Table of maximum gap near the Fermi level and maximum atomic spin moment for point defects in crystals that contain oxygen

Below are 7 point defects in crystals that contain oxygen with their maximum gap near the Fermi level and maximum atomic spin moment. All values were calculated with PBE0 using VASP. The crystal structures were relaxed beforehand with LDA.

| crystal | crystal structure | defect | max. gap near the Fermi level (eV) | max. spin moment of an atom (μB) |
|---|---|---|---|---|
| ScZnAlO4 | Imma | Zn-on-Sc antisite, cell of 28 atoms | 4.1 | 0.132 |
| SnSiO4 | Cmmm | Si vacancy, cell of 23 atoms | 3.2 | 0.548 |
| Zn2Al3GaO8 | Cm | Zn vacancy (site 2 of 2), cell of 27 atoms | 3.2 | 0.521 |
| BaAu2O4 | I4_1/a | Ba vacancy, cell of 27 atoms | 2.3 | 0.149 |
| Ca2Pt3O8 | R-3m | Ca vacancy, cell of 25 atoms | 1.7 | 0.151 |
| TiSiO4 | P-6m2 | Al-doped, cell of 36 atoms | 5.1 | 0.173 |
| Ba3TiO5 | I4/mcm | Ba vacancy (10-fold site), cell of 35 atoms | 4.2 | 0.419 |

Maximum atomic spin moment does not follow maximum gap near the Fermi level in any clear way across these crystals. Maximum gap near the Fermi level ranges from 1.7 eV for the Ca vacancy in Ca2Pt3O8 to 5.1 eV for Al-doped TiSiO4.